### Aluminium vacancies: gap between filled and empty levels and maximum atomic spin moment

The gap between filled and empty levels and maximum atomic spin moment shown here for 9 aluminium vacancies come from HSE06 calculations run in VASP. Before these calculations, all structures were relaxed with PBEsol.

```
crystal	crystal structure	defect	gap between filled and empty levels (eV)	max. spin moment of an atom (μB)
Al5InAs6	Cm	Al vacancy (site 4 of 5), cell of 35 atoms	0.00	0.15
AlSb	wurtzite	Al vacancy, +0.8% biaxial strain in the (0001) plane, cell of 35 atoms	0.02	0.25
Al2GaAs3	P3m1	Al vacancy (site 1 of 2), +1% biaxial strain in the (0001) plane, cell of 53 atoms	0.21	0.28
Na3AlP2	Ibam	Al vacancy, cell of 23 atoms	0.34	0.30
Al4As3P	Amm2	Al vacancy (next to 4 As), cell of 63 atoms	0.60	0.27
AlP	wurtzite	Al vacancy, cell of 35 atoms	0.73	0.29
LiAlO2	R-3m	Al vacancy, cell of 51 atoms	0.86	0.39
Al2GaInO6	Cm	Al vacancy (4-fold site), cell of 29 atoms	1.17	0.70
AlN	zinc blende	Al vacancy, cell of 31 atoms	1.36	0.47
```

In most cases, the crystals whose gap between filled and empty levels is larger also have a larger maximum atomic spin moment. The Al vacancy in Al4As3P and the Al vacancy in Al2GaAs3 go against this tendency. The gap between filled and empty levels of the Al vacancy in Al4As3P is larger (0.60 eV against 0.21 eV), but its maximum atomic spin moment is smaller (0.27 μB against 0.28 μB).